### A table of maximum shift of a host atom, defect formation energy and outward shift of the neighbours for point defects in crystals that contain arsenic

The maximum shift of a host atom, defect formation energy and outward shift of the neighbours given below for 16 point defects in crystals that contain arsenic come from calculations with SevenNet-0 in SevenNet.

| crystal | crystal structure | defect | max. shift of a host atom (Å) | defect formation energy (eV) | mean outward shift of neighbours (Å) |
|---|---|---|---|---|---|
| Ga2AsP | R3m | As-on-P antisite, cell of 28 atoms | 0.069 | 0.2 | 0.069 |
| YAs | rock salt | As vacancy, cell of 31 atoms | 0.095 | 0.1 | 0.095 |
| Al3AsP2 | C222 | As-on-Al antisite (next to 2 As and 2 P), cell of 24 atoms | 0.108 | 1.6 | 0.064 |
| GaInAs2 | R3m | As-on-In antisite, cell of 28 atoms | 0.110 | 1.0 | -0.090 |
| RuAs2 | Pnnm | As-on-Ru antisite, cell of 24 atoms | 0.217 | 2.0 | 0.164 |
| In2AsP | P-4m2 | P-on-In antisite, cell of 32 atoms | 0.249 | 1.1 | -0.221 |
| AlGa4SbAs4 | Cm | Sb-on-Ga antisite (site 1 of 4), cell of 30 atoms | 0.256 | 1.3 | 0.210 |
| AlGa2As3 | Cm | Ga vacancy (site 4 of 4), cell of 23 atoms | 0.271 | 2.2 | -0.249 |
| Al2InAs2P | Imm2 | Al vacancy (next to 2 As and 2 P), cell of 29 atoms | 0.282 | 2.8 | -0.222 |
| In3Sb2As | P3m1 | In vacancy (next to 3 As and 1 Sb), cell of 23 atoms | 0.331 | 1.8 | -0.195 |
| Al6Sb2As3P | Pmm2 | Al vacancy (site 1 of 6), cell of 23 atoms | 0.369 | 2.9 | -0.336 |
| Rb2Ca2SbAs | P4mm | Ca vacancy, +1.5% biaxial strain in the (001) plane, cell of 23 atoms | 0.407 | 2.3 | 0.104 |
| In3SbAsP | Imm2 | In vacancy (next to 2 As and 2 P), cell of 29 atoms | 0.415 | 2.1 | -0.295 |
| GaInAsP | R3m | P vacancy, cell of 27 atoms | 0.449 | 1.7 | -0.382 |
| Al3GaB2As6 | Cm | As vacancy (site 2 of 6), cell of 35 atoms | 0.540 | 2.1 | -0.508 |
| AlInAs2 | P-4m2 | As vacancy, cell of 31 atoms | 0.554 | 2.3 | -0.256 |

Of all the crystals listed, the Al vacancy in Al6Sb2As3P has the highest defect formation energy (2.9 eV) and the As vacancy in YAs the lowest (0.1 eV). On the whole, crystals with a higher defect formation energy also tend to have a larger maximum shift of a host atom, although the trend is not without exceptions. The Ga vacancy in AlGa2As3 and the P vacancy in GaInAsP go against this tendency: with a defect formation energy of 2.2 eV, the Ga vacancy in AlGa2As3 exceeds the P vacancy in GaInAsP (1.7 eV) in this respect, yet its maximum shift of a host atom, 0.271 Å, is smaller than that of the P vacancy in GaInAsP, 0.449 Å. Taken as a group, the 7 crystals that contain aluminium average 2.2 eV in defect formation energy, against 1.4 eV for all other entries. All defects are taken as neutral, with energies referred to atoms exchanged with the pure elements.